**Density, mean nearest-neighbour distance and density of states near the Fermi level of crystals that contain cadmium**

This table collects calculated values for 11 crystals that contain cadmium. The properties shown are density, mean nearest-neighbour distance and density of states near the Fermi level, and every value comes from PBE calculations in SIESTA 5.4.2.

| crystal | density (g/cm³) | mean nearest-neighbour distance (Å) | DOS within 0.2 eV of the Fermi level (states/eV per atom) |
|---|---|---|---|
| CdNi3C (Pm-3m) | 8.6 | 2.0952 | 0.86 |
| Li2Cd2AsN (R3m) | 5.3 | 2.3766 | 0.11 |
| Hf4CdSnC2 (P-6m2) | 11.4 | 2.4899 | 0.34 |
| GaCd3N (Pm-3m) | 7.0 | 2.5161 | 0.61 |
| Mn2ZnCd (P4/mmm) | 7.6 | 2.7089 | 0.83 |
| Cd2CuAuPb2 (F222) | 10.9 | 2.8973 | 0.35 |
| CdAg2 (cubic Laves) | 9.0 | 2.9411 | 0.31 |
| InCdAg2 (Pmm2) | 9.1 | 2.9881 | 0.26 |
| CaCdSn (P-62m) | 5.5 | 3.0716 | 0.16 |
| AlCd7 (P4/mmm) | 7.9 | 3.0993 | 0.34 |
| Ca3La3CdPb (R-3m) | 5.4 | 3.5624 | 1.13 |

If we compare the density with the mean nearest-neighbour distance, no clear pattern appears. Knowing one of them here does not tell us much about the other. Li2Cd2AsN and Ca3La3CdPb have nearly the same density, 5.3 g/cm³ and 5.4 g/cm³, but their mean nearest-neighbour distance differs clearly: 2.3766 Å against 3.5624 Å.